Log entry, point defects in crystals that contain sulfur: substitution energy, change in volume per atom and distance to the site's neighbours

We ran r2SCAN calculations in VASP on 11 point defects in crystals that contain sulfur and collected their substitution energy, change in volume per atom and distance to the site's neighbours in the table below.

| crystal | crystal structure | defect | substitution energy (eV) | change in volume (%) | mean distance to neighbours (Å) |
|---|---|---|---|---|---|
| Cu2HgSnS4 | I-42m | Ag-doped, cell of 32 atoms | 0.06 | -0.84 | 2.518 |
| Pb6SeS5 | P2/m | Ge-doped, cell of 24 atoms | 1.17 | -0.47 | 2.932 |
| Cd2SeS | P3m1 | Sb-doped, cell of 36 atoms | 2.48 | 1.12 | 2.748 |
| Zr2CS | P6_3/mmc | Hf-doped, cell of 32 atoms | 0.09 | -0.29 | 2.289 |
| NaYS2 | R-3m | Mg-doped, cell of 28 atoms | 1.29 | -3.23 | 2.732 |
| YS | rock salt | Cl-doped, cell of 32 atoms | 1.78 | 0.29 | 2.904 |
| NaLuS2 | R-3m | As-doped, cell of 28 atoms | 3.53 | 1.25 | 2.877 |
| Cd4Hg2Se5S | P3m1 | Cl-doped, cell of 36 atoms | -0.07 | 1.30 | 2.909 |
| Hf2Sn2TeS7 | Cm | Sb-doped, cell of 24 atoms | 4.42 | 0.70 | 2.618 |
| Zn2CdS3 | P3m1 | Cu-doped, cell of 24 atoms | 1.21 | -3.26 | 2.283 |
| Cd3TeS2 | Cmc2_1 | I-doped, cell of 36 atoms | 0.86 | 1.49 | 3.080 |

- If you sort by change in volume per atom, you will see the distance to the site's neighbours climb along with it for most of the crystals, though not for every one.
- An exception to watch for is Sb-doped Cd2SeS. Its change in volume per atom of 1.12 % is above the -0.47 % of Ge-doped Pb6SeS5, and still its distance to the site's neighbours (2.748 Å) is smaller than that of Ge-doped Pb6SeS5 (2.932 Å).
- Another case is Hf-doped Zr2CS against Mg-doped NaYS2. With -0.29 %, Hf-doped Zr2CS has a larger change in volume per atom than Mg-doped NaYS2 with -3.23 %, and still the distance to the site's neighbours of Hf-doped Zr2CS, 2.289 Å, is smaller than that of Mg-doped NaYS2, 2.732 Å.
- Of all the entries, I-doped Cd3TeS2 has the largest change in volume per atom, at 1.49 %, and Cu-doped Zn2CdS3 has the smallest, at -3.26 %.

Defects are neutral throughout, and each energy is for atoms exchanged with the pure elements.